Calculated values of density and effective hole mass are tabulated for 9 crystals that contain magnesium. The method is PBE and the program GPAW.

```
crystal	structure	density (g/cm³)	hole mass (mₑ)
CaMg2As2	P-3m1	3.34	0.237
CaMgRh4O8	F-43m	5.83	3.578
MgZnSn2O6	R3	5.98	2.174
MgHfO3	Cmce	6.72	1.459
Mg2ZnCdO4	P4mm	5.50	0.693
BaCaMgTeO6	F-43m	5.40	1.164
MgPbSe2	P3m1	4.91	0.579
BaSrMgTeO6	F-43m	5.87	1.185
MgZn5Cd2Te8	P3m1	5.25	0.268
```

The density ranges from 3.34 g/cm³ for CaMg2As2 to 6.72 g/cm³ for MgHfO3. On the whole, the density is higher where the effective hole mass is larger. CaMgRh4O8 and MgHfO3 go against this: CaMgRh4O8 has the larger effective hole mass (3.578 mₑ against 1.459 mₑ), yet its density is lower (5.83 g/cm³ against 6.72 g/cm³). Crystals that contain oxygen (6 of them) have an average density of 5.88 g/cm³, and the others one of 4.50 g/cm³.